In this exercise we look at 12 point defects in crystals that contain nitrogen. For each one, the distance to the site's neighbours, density of states near the Fermi level and change in volume per atom were calculated with r2SCAN, using VASP 6.6.1.

```
crystal    crystal structure                      defect  mean distance to neighbours (Å)  DOS within 0.4 eV of the Fermi level (states/eV per atom)  change in volume (%)
ScN                rock salt                    12.5% Hf                             2.22                                                      0.102                -0.255
TiMo3C2N2              P-3m1                       25% O                             2.26                                                      0.395                 0.067
Zr3N2                   R-3c   O-doped, cell of 30 atoms                             2.31                                                      0.413                -0.064
MoN                 P6_3/mmc  Ag-doped, cell of 32 atoms                             2.33                                                      0.396                 1.556
TaWN2                  P-6m2   P-doped, cell of 36 atoms                             2.35                                                      0.373                 2.767
Hf2CN                 P4/mmm   O-doped, cell of 32 atoms                             2.36                                                      0.214                 0.087
Nb3MoN4                 Pmm2                    8.33% Sb                             2.39                                                      0.270                 1.834
Zr3CN2                I4/mmm                       10% O                             2.40                                                      0.243                 0.104
NbCrN                 P4/nmm                    12.5% Bi                             2.43                                                      0.408                 3.901
Zr4HfTiN6                 Cm   S-doped, cell of 36 atoms                             2.44                                                      0.303                 2.909
HfTiN                   Cmmm                      25% Pb                             2.55                                                      0.494                 3.129
ZrV2CN2                 P3m1                       25% S                             2.60                                                      0.636                 9.231
```

The largest distance to the site's neighbours in the table belongs to ZrV2CN2 with 25% S (2.60 Å). The smallest belongs to ScN with 12.5% Hf (2.22 Å). As a rule, distance to the site's neighbours and change in volume per atom move together in this table. A larger distance to the site's neighbours tends to come with a larger change in volume per atom, though not in every case. A departure from this is found for Zr3CN2 with 10% O and P-doped TaWN2. Although the distance to the site's neighbours of Zr3CN2 with 10% O is larger (2.40 Å versus 2.35 Å), its change in volume per atom is smaller (0.104 % versus 2.767 %).